# Point defects in crystals that contain iron: maximum atomic spin moment and density of states near the Fermi level

Below are the maximum atomic spin moment and density of states near the Fermi level of 9 point defects in crystals that contain iron. Each value was computed with PBEsol in the unnamed plane-wave code.

| crystal | crystal structure | defect | max. spin moment of an atom (μB) | DOS within 0.4 eV of the Fermi level (states/eV per atom) |
|---|---|---|---|---|
| Mn2Fe2Co | I4mm | Mn vacancy (next to 8 Fe), cell of 24 atoms | 2.487 | 1.27 |
| Fe7Co4Ni3 | P4/mmm | 7.14% Cu | 2.744 | 0.96 |
| Fe | bcc | Zn-doped, cell of 32 atoms | 2.176 | 0.94 |
| MnFeNiPt | P4mm | Pt vacancy, cell of 31 atoms | 3.379 | 0.94 |
| Fe2B | I4/mcm | B-on-Fe antisite, cell of 24 atoms | 1.672 | 0.87 |
| FeCoB | Ima2 | 25% C | 1.835 | 0.85 |
| FeSb2 | I4/mcm | Sb-on-Fe antisite, cell of 24 atoms | 1.790 | 0.79 |
| Ga2FeTe4 | P-42m | Ga vacancy, cell of 27 atoms | 2.894 | 0.54 |
| Sr3Fe2CuO6 | P4/mmm | O interstitial, cell of 49 atoms | 3.041 | 0.37 |

Of the crystals listed, the Mn vacancy in Mn2Fe2Co has the highest density of states near the Fermi level, 1.27 states/eV per atom, and the O interstitial in Sr3Fe2CuO6 has the lowest, 0.37 states/eV per atom. Knowing the density of states near the Fermi level of a crystal in this table does not allow a useful estimate of its maximum atomic spin moment. Among the 3 crystals that contain cobalt, the density of states near the Fermi level averages 1.03 states/eV per atom, and among the others it averages 0.74 states/eV per atom.